### Calculated maximum shift of a host atom, defect formation energy and density of states near the Fermi level of point defects in crystals that contain tin

For 9 point defects in crystals that contain tin we collect here the maximum shift of a host atom, defect formation energy and density of states near the Fermi level, obtained from calculations with PBEsol in VASP 6.6.1.

| crystal | crystal structure | defect | max. shift of a host atom (Å) | defect formation energy (eV) | DOS within 0.4 eV of the Fermi level (states/eV per atom) |
|---|---|---|---|---|---|
| FeRu2Sn | Heusler | Sn-on-Ru antisite, cell of 32 atoms | 0.14 | 1.9 | 0.71 |
| Si3GeSnC3 | P3m1 | Cu interstitial, cell of 33 atoms | 0.94 | 1.1 | 0.15 |
| SnGeSiC | P3m1 | Sn vacancy (site 2 of 3), cell of 35 atoms | 2.28 | -1.3 | 0.14 |
| PtSn | NiAs type | Sn vacancy, cell of 31 atoms | 0.08 | 2.7 | 0.38 |
| Si4Ge5Sn | R3m | Si vacancy (site 3 of 4), cell of 29 atoms | 0.55 | 2.5 | 0.21 |
| Si7Sn | P3m1 | Si vacancy (site 1 of 7), cell of 31 atoms | 0.40 | 3.1 | 0.17 |
| Si4SnC | Imm2 | Sn vacancy, cell of 29 atoms | 0.57 | 0.4 | 0.22 |
| Pt10Si2SnPb | Pmmm | Pt vacancy (site 4 of 4), cell of 27 atoms | 0.16 | 1.2 | 0.25 |
| HfSnTe2S2 | Imma | S-on-Sn antisite, cell of 24 atoms | 0.40 | 2.0 | 0.31 |

Crystals with a higher density of states near the Fermi level mostly show a smaller maximum shift of a host atom, even if a few do not follow this pattern. A counterexample is provided by the Sn vacancy in Si4SnC and the Si vacancy in Si7Sn. With a density of states near the Fermi level of 0.22 states/eV per atom, the Sn vacancy in Si4SnC lies above the Si vacancy in Si7Sn at 0.17 states/eV per atom, but its maximum shift of a host atom, at 0.57 Å, is larger than the 0.40 Å found for the Si vacancy in Si7Sn.

The density of states near the Fermi level spans a range from 0.14 states/eV per atom for the Sn vacancy in SnGeSiC to 0.71 states/eV per atom for the Sn-on-Ru antisite in FeRu2Sn. For the 6 crystals that contain silicon, the density of states near the Fermi level averages 0.19 states/eV per atom. The other crystals in the table average 0.47 states/eV per atom.